This page gathers volume per atom and density for 9 crystals with the hcp structure. None of these numbers are measured. They come from PBEsol+D3(BJ) calculations run in GPAW.

<table>
<tr><th>crystal</th><th>volume per atom (Å³)</th><th>density (g/cm³)</th></tr>
<tr><td>Mg</td><td>21.5</td><td>1.88</td></tr>
<tr><td>Sc</td><td>22.5</td><td>3.32</td></tr>
<tr><td>Y</td><td>29.9</td><td>4.94</td></tr>
<tr><td>Ti</td><td>15.8</td><td>5.02</td></tr>
<tr><td>Pb</td><td>28.1</td><td>12.23</td></tr>
<tr><td>Pd</td><td>14.2</td><td>12.46</td></tr>
<tr><td>Re</td><td>14.3</td><td>21.68</td></tr>
<tr><td>Pt</td><td>14.7</td><td>22.02</td></tr>
<tr><td>Ir</td><td>13.8</td><td>23.11</td></tr>
</table>

If you compare pairs of crystals, the one with the higher density mostly has the smaller volume per atom. The tendency does not hold for Y and Mg. The density of Y is 4.94 g/cm³ and that of Mg is 1.88 g/cm³, but the volume per atom of Y (29.9 Å³) is larger than that of Mg (21.5 Å³).

Y is denser than Mg even though it has the larger volume per atom. The reason is that its atoms are heavier on average (88.91 u against 24.30 u), and density is mean atomic mass divided by volume per atom. Pt is also an exception when compared with Pd. Its density is higher, 22.02 g/cm³ compared with 12.46 g/cm³, while its volume per atom is larger, 14.7 Å³ compared with 14.2 Å³. The larger volume per atom of Pt would by itself make it less dense than Pd. It is denser all the same, because its atoms are heavier on average: 195.08 u compared with 106.42 u. The density of Pb (12.23 g/cm³) is very close to that of Pd (12.46 g/cm³). Their volume per atom, 28.1 Å³ and 14.2 Å³, is clearly different. The density ranges from 1.88 g/cm³ for Mg up to 23.11 g/cm³ for Ir.